This entry covers 11 crystals of space group R3m. Their effective electron mass and volume per atom were calculated with PBEsol, using VASP 6.6.1.

| crystal | electron mass (mₑ) | volume per atom (Å³) |
|---|---|---|
| In4CdP4Se | 0.04 | 25.92 |
| Mg2Cd2HgSe5 | 0.06 | 27.56 |
| Cd7Se2S5 | 0.09 | 25.75 |
| Zn4Cd3Se3S4 | 0.11 | 22.90 |
| Al2GaIn4P7 | 0.12 | 23.15 |
| Zn2AlInP2S2 | 0.15 | 21.16 |
| LiGaTeS | 0.27 | 24.60 |
| YSc3InN5 | 0.36 | 12.07 |
| LaInTeO | 0.37 | 25.54 |
| Zr2SnPbO6 | 0.38 | 14.52 |
| NaLiNb2O6 | 0.75 | 12.33 |

Mg2Cd2HgSe5 has the largest volume per atom in the table, at 27.56 Å³. YSc3InN5 has the smallest, at 12.07 Å³. Crystals with a larger volume per atom mostly have a smaller effective electron mass. The tendency has exceptions. LaInTeO and Zn4Cd3Se3S4 do not fit the tendency. The volume per atom is 25.54 Å³ for LaInTeO and 22.90 Å³ for Zn4Cd3Se3S4. The effective electron mass is 0.37 mₑ for LaInTeO and 0.11 mₑ for Zn4Cd3Se3S4, so the effective electron mass of LaInTeO is larger.